Density of states near the Fermi level, volume per atom, density and formation energy of crystals that contain titanium

For 7 crystals that contain titanium, density of states near the Fermi level, volume per atom, density and formation energy were calculated with r2SCAN, using GPAW. The results are tabulated below.

```
crystal    structure  DOS within 0.2 eV of the Fermi level (states/eV per atom)  volume per atom (Å³)  density (g/cm³)  formation energy (eV/atom)
ZrTiTaAl5     P4/mmm                                                       0.38                 16.75              5.6                      -0.403
Ti3Al5          Pmmm                                                       0.53                 15.84              3.7                      -0.459
TiAl6W          C2/m                                                       0.19                 15.16              5.4                      -0.332
TiNbRu2       P4/mmm                                                       0.71                 15.09              9.4                      -0.548
TiCu6W          Pmm2                                                       0.36                 12.66             10.0                       0.147
TiTaNbN3        Imm2                                                       0.38                 10.32              9.8                      -1.371
TiH2        fluorite                                                       0.55                  7.12              3.9                      -0.540
```

The highest density of states near the Fermi level in the table belongs to TiNbRu2 (0.71 states/eV per atom), the lowest to TiAl6W (0.19 states/eV per atom). In most pairs of crystals, the one with the higher density of states near the Fermi level has the lower formation energy. TiH2 and TiTaNbN3 go against this tendency. TiH2 has the higher density of states near the Fermi level (0.55 states/eV per atom against 0.38 states/eV per atom), yet its formation energy is higher: -0.540 eV/atom against -1.371 eV/atom.